**Calculated band gap and mean nearest-neighbour distance of single layers**

For 10 single layers we compute the band gap and mean nearest-neighbour distance with RPBE in VASP 6.6.1. The table gives the values.

```
crystal    band gap (eV)  mean nearest-neighbour distance (Å)
In2SeS             1.390                                2.644
GeSnSe2            1.266                                2.644
Mo2TeS3            1.279                                2.472
NbTeS              0.000                                2.614
CdO                0.000                                2.323
SnTeS              0.000                                2.852
Zr2BrN2Cl          1.784                                2.399
Ge                 0.000                                2.387
ReTeS              0.000                                2.524
GeSnO2             2.170                                2.026
```

Zr2BrN2Cl and Ge have nearly the same mean nearest-neighbour distance (2.399 Å and 2.387 Å), but clearly different values of the band gap (1.784 eV and 0.000 eV). Comparing the mean nearest-neighbour distance with the band gap, we see no consistent pattern.